## Point defects in crystals that contain molybdenum and their calculated density of states near the Fermi level, distance to the site's neighbours and change in volume per atom

For 10 point defects in crystals that contain molybdenum, I computed the density of states near the Fermi level, distance to the site's neighbours and change in volume per atom with VASP at the r2SCAN+rVV10 level, and the results are collected in the following table.

```
crystal    crystal structure                                           defect  DOS within 0.4 eV of the Fermi level (states/eV per atom)  mean distance to neighbours (Å)  change in volume (%)
MoB2                P6_3/mmc                                          12.5% C                                                      0.401                           1.7020                  -0.9
ReMoO6                  P4mm                                          16.7% F                                                      0.303                           1.9402                   2.1
MoPI                  P6_3mc                        S-doped, cell of 24 atoms                                                      0.253                           2.4097                  -1.6
WMoN2                   P3m1  25% S, −1.6% biaxial strain in the (0001) plane                                                      0.497                           2.5030                   7.7
TaW2MoS8                Pmm2                       Bi-doped, cell of 24 atoms                                                      0.152                           2.6470                   5.9
TiMoTe2S2              P-6m2                       Sb-doped, cell of 24 atoms                                                      0.456                           2.6476                   5.4
ReMo3Te8                Pmm2                                         12.5% Sb                                                      0.461                           2.7387                  -2.7
TaMoS4                 P-6m2                                           25% As                                                      0.275                           2.7821                   0.5
NbW2Mo                  P2/m    25% Hf, +1% biaxial strain in the (001) plane                                                      0.460                           2.7934                   0.3
Mo                       bcc                                         6.25% Sr                                                      0.605                           2.8241                   3.4
```

- At 7.7 %, the change in volume per atom of WMoN2 with 25% S is the largest in the set. The smallest change in volume per atom belongs to ReMo3Te8 with 12.5% Sb, with -2.7 %.
- Across this set, the density of states near the Fermi level gives no reliable indication of the change in volume per atom.
- Although the density of states near the Fermi level is almost equal for Sb-doped TiMoTe2S2 (0.456 states/eV per atom) and NbW2Mo with 25% Hf (0.460 states/eV per atom), the change in volume per atom is 5.4 % for Sb-doped TiMoTe2S2 and 0.3 % for NbW2Mo with 25% Hf.
- Averaged over the 3 crystals that contain tungsten, the change in volume per atom is 4.6 %. For the rest of the table, the mean is 0.9 %.